## Calculated elastic constant C12, mean nearest-neighbour distance and elastic constant C11 of crystals with the rock-salt structure

For 10 crystals with the rock-salt structure, the elastic constant C12, mean nearest-neighbour distance and elastic constant C11 were calculated with PET-OMat-S, using UPET. The table collects the results.

\begin{tabular}{lrrr}
\hline
crystal & C12 (GPa) & mean nearest-neighbour distance (Å) & C11 (GPa) \\
\hline
NaH & 16.4 & 2.42 & 47.73 \\
SrTe & 12.6 & 3.36 & 75.62 \\
CaTe & 16.1 & 3.20 & 83.52 \\
MgTe & 22.9 & 2.99 & 92.63 \\
CuH & 141.8 & 1.95 & 103.72 \\
MgS & 39.0 & 2.61 & 135.67 \\
HoN & 74.2 & 2.44 & 334.14 \\
LuN & 62.8 & 2.38 & 340.09 \\
HfB & 34.9 & 2.41 & 353.63 \\
ZrO & 82.0 & 2.30 & 420.19 \\
\hline
\end{tabular}

The mean nearest-neighbour distance ranges from 1.95 Å for CuH to 3.36 Å for SrTe. In general, the elastic constant C12 is lower where the mean nearest-neighbour distance is larger, though not in every case. The tendency does not hold for MgS and NaH. The mean nearest-neighbour distance of MgS is larger (2.61 Å against 2.42 Å), but its elastic constant C12 is higher (39.0 GPa against 16.4 GPa). The trend also fails for HoN relative to HfB. Although its mean nearest-neighbour distance is larger (2.44 Å versus 2.41 Å), HoN has an elastic constant C12 of 74.2 GPa, which is higher than the 34.9 GPa of HfB. Nearly the same mean nearest-neighbour distance does not mean the same elastic constant C12, as NaH (2.42 Å, 16.4 GPa) and HoN (2.44 Å, 74.2 GPa) show. The mean nearest-neighbour distance grows step by step along MgTe 2.99 Å, CaTe 3.20 Å, SrTe 3.36 Å, where a single element moves down its group.